For 8 crystals that contain tellurium, the minimum direct gaps were calculated with PBE, using PySCF 2.15.1, and the results are collected in the following table. The geometries were taken from an earlier relaxation carried out with PBEsol. The column of mean atomic masses was derived from the formulas, not from the calculations.

```json
[
  {"crystal": "ZnTe", "structure": "P6_3mc", "mean atomic mass (u)": 96.49, "minimum direct gap (eV)": 1.444},
  {"crystal": "Cd3HgTe4", "structure": "Cm", "mean atomic mass (u)": 131.03, "minimum direct gap (eV)": 0.333},
  {"crystal": "Ge2Bi2Te4Se", "structure": "Cm", "mean atomic mass (u)": 128.07, "minimum direct gap (eV)": 0.312},
  {"crystal": "KInTe2", "structure": "I4/mcm", "mean atomic mass (u)": 102.28, "minimum direct gap (eV)": 1.177},
  {"crystal": "Cs2TeCl6", "structure": "Fm-3m", "mean atomic mass (u)": 67.35, "minimum direct gap (eV)": 2.793},
  {"crystal": "SnPbTe2", "structure": "R-3m", "mean atomic mass (u)": 145.28, "minimum direct gap (eV)": 0.187},
  {"crystal": "TaNbCu6Te8", "structure": "P-42m", "mean atomic mass (u)": 104.75, "minimum direct gap (eV)": 1.287},
  {"crystal": "IrSbTe", "structure": "Pca2_1", "mean atomic mass (u)": 147.19, "minimum direct gap (eV)": 0.855}
]
```

The minimum direct gap ranges from 0.187 eV for SnPbTe2 to 2.793 eV for Cs2TeCl6. A tendency can be seen in the table: where the minimum direct gap is larger, the mean atomic mass is usually lower. The trend does not hold for IrSbTe and Ge2Bi2Te4Se: although IrSbTe has the larger minimum direct gap of the two (0.855 eV against 0.312 eV), its mean atomic mass of 147.19 u is higher than the 128.07 u of Ge2Bi2Te4Se.